# Films that contain rubidium: calculated band gap and surface energy

Using PBE as implemented in VASP 6.6.1, we computed the band gap and surface energy of 12 films that contain rubidium. The table below summarizes these values.

| crystal | crystal structure | film | band gap (eV) | surface energy (J/m²) |
|---|---|---|---|---|
| Rb2SnBr6(111) | Fm-3m | 19.1 Å | 1.447 | 0.046 |
| Rb2SnO2(100) | P2_12_12_1 | 5.9 Å | 1.900 | 0.071 |
| Rb5H4Cl(001) | I4/mmm | 12.4 Å | 2.775 | 0.092 |
| CsRbGa2S4(100) | C2 | 7.1 Å | 2.889 | 0.115 |
| RbLaCl4(11-20) | R-3m | 7.6 Å | 3.919 | 0.144 |
| Rb2BrCl(110) | P4/mmm | 5.8 Å | 3.881 | 0.145 |
| Rb2O(10-11) | R-3m | 18.2 Å | 0.271 | 0.161 |
| Cs4RbF5(010) | C2/m | 4.3 Å | 4.386 | 0.187 |
| RbBr(110) | rock salt | 9.9 Å | 3.720 | 0.189 |
| Rb2S3(100) | Cmc2_1 | 3.8 Å | 1.557 | 0.217 |
| Rb2NiTe2(010) | Immm | 12.3 Å | 0.000 | 0.342 |
| RbAlO2(010) | Pna2_1 | 8.0 Å | 2.759 | 1.037 |

The data give no clear sign that the band gap depends on the surface energy in this set. For the 3 crystals that contain oxygen, the mean surface energy comes to 0.423 J/m², against 0.164 J/m² for all others.